We begin with a table of 8 crystals of space group Cmc2_1 that contain oxygen and their band gap on the k-point mesh, formation energy and net spin moment per atom outside the frozen 4f shells. The values come from calculations with PBE+U, carried out in VASP. Gaps under 0.1 eV are given as zero.

```
crystal	gap on the k-point mesh (eV)	formation energy (eV/atom)	net moment per atom, without frozen 4f (μB)
BaHoCo4O7	0.82	-2.123	0.08
SrHoMn4O7	0.00	-2.473	0.05
CaSmCoO4	1.24	-2.784	0.00
CaPrCrO4	3.28	-3.147	0.00
CaSmCrO4	3.30	-3.174	0.00
Sm3FeO6	2.90	-3.346	0.50
NdGd2AlO6	4.16	-3.761	1.40
GdHo2AlO6	4.23	-3.852	0.70
```

Crystals with a larger band gap on the k-point mesh tend to have a lower formation energy. The tendency is not without exceptions. Compare BaHoCo4O7 with SrHoMn4O7: the band gap on the k-point mesh of BaHoCo4O7, 0.82 eV, is larger than the 0.00 eV of SrHoMn4O7, and yet the formation energy of BaHoCo4O7, -2.123 eV/atom, is higher than that of SrHoMn4O7, -2.473 eV/atom. The band gap on the k-point mesh of GdHo2AlO6, 4.23 eV, is the largest in the table, while that of SrHoMn4O7, 0.00 eV, is the smallest.